### Computed density, Young's modulus and bulk modulus of selected crystals of four elements

The table below gives the density, Young's modulus and bulk modulus of 17 crystals of four elements, calculated with PET-OMat-S in UPET.

```
crystal	structure	density (g/cm³)	Young's modulus (GPa)	bulk modulus (GPa)
MgZnCd4Te6	Cm	5.19	37.0	35.8
ZrHfV2Si4	Pm	6.57	236.8	155.5
ScZr2HfN	Cmc2_1	7.33	145.1	103.5
Li4Ag2BiSb	P-4m2	6.20	33.9	42.4
Al2In3Sb3P2	Imm2	4.61	64.2	49.1
HfNb2CN2	P3m1	9.76	338.0	265.9
ZnCu3Se3S	Pm	5.31	38.0	67.5
NbSi2Ge2C	Imm2	4.73	96.6	100.3
MnAl2ReGe2	P-4m2	7.63	145.6	120.5
AlCuIrRu	P4mm	11.84	207.9	195.6
AlGa3Sb2As2	P1	4.86	80.0	52.3
CaMgScGe2	Cmmm	3.91	108.6	60.1
K2OsMoO6	P4/mmm	6.23	264.3	174.4
Al2Ga3Sb2As3	R3m	4.62	81.0	54.1
MnAlInNi	P4/mmm	7.36	147.0	107.8
Si3GeSn2N8	C2	5.09	245.0	190.1
SrEuMg4Sb4	P2/m	4.51	62.2	37.1
```

Among these crystals, AlCuIrRu has the highest density (11.84 g/cm³) and CaMgScGe2 the lowest (3.91 g/cm³). Crystals with a higher bulk modulus tend to have a higher density as well.

One exception is CaMgScGe2. Its bulk modulus of 60.1 GPa is higher than the 35.8 GPa of MgZnCd4Te6, but its density, 3.91 g/cm³, is lower than that of MgZnCd4Te6, 5.19 g/cm³. NbSi2Ge2C and Li4Ag2BiSb likewise depart from the pattern. The bulk modulus is higher for NbSi2Ge2C (100.3 GPa) than for Li4Ag2BiSb (42.4 GPa), whereas the density is lower for NbSi2Ge2C (4.73 g/cm³) than for Li4Ag2BiSb (6.20 g/cm³). Of the crystals listed, 3 contain magnesium. Their mean density is 4.54 g/cm³, compared with 6.58 g/cm³ for the others.